The table below collects the maximum zone-centre phonon frequency without LO shift, minimum optical phonon frequency and volume per atom for 10 crystals of two elements, computed with vdW-DF-cx in VASP 6.6.1.

| crystal | structure | max. phonon at Γ, no LO shift (cm⁻¹) | min. optical phonon at Γ (cm⁻¹) | volume per atom (Å³) |
|---|---|---|---|---|
| WSe2 | P6_3/mmc | 304.0 | 24 | 20.2 |
| NiTe | NiAs type | 210.2 | 101 | 18.0 |
| ZrSe2 | CdI2 type | 249.2 | 113 | 24.6 |
| RuMo | WC type | 168.2 | 136 | 14.3 |
| TiCu | P4/mmm | 247.5 | 201 | 13.8 |
| MnB2 | P6/mmm | 871.6 | 393 | 7.5 |
| TaB2 | P6/mmm | 812.0 | 411 | 9.1 |
| HfB2 | P6/mmm | 818.0 | 447 | 9.8 |
| TiB2 | P6/mmm | 888.1 | 519 | 8.5 |
| NbN | WC type | 551.7 | 525 | 10.7 |

If we look down the volume per atom column, ZrSe2 has the largest volume per atom, 24.6 Å³, while MnB2 has the smallest volume per atom, 7.5 Å³. Most of the time, the crystal with the larger volume per atom is the one with the lower maximum zone-centre phonon frequency without LO shift. Not every pair fits. With 24.6 Å³, ZrSe2 has a larger volume per atom than RuMo (14.3 Å³), and still its maximum zone-centre phonon frequency without LO shift of 249.2 cm⁻¹ is higher than that of RuMo, 168.2 cm⁻¹. A further pair goes against the trend. Comparing WSe2 with TiCu, the volume per atom is 20.2 Å³ against 13.8 Å³, so WSe2 has the larger volume per atom, while its maximum zone-centre phonon frequency without LO shift comes out higher: 304.0 cm⁻¹ against 247.5 cm⁻¹.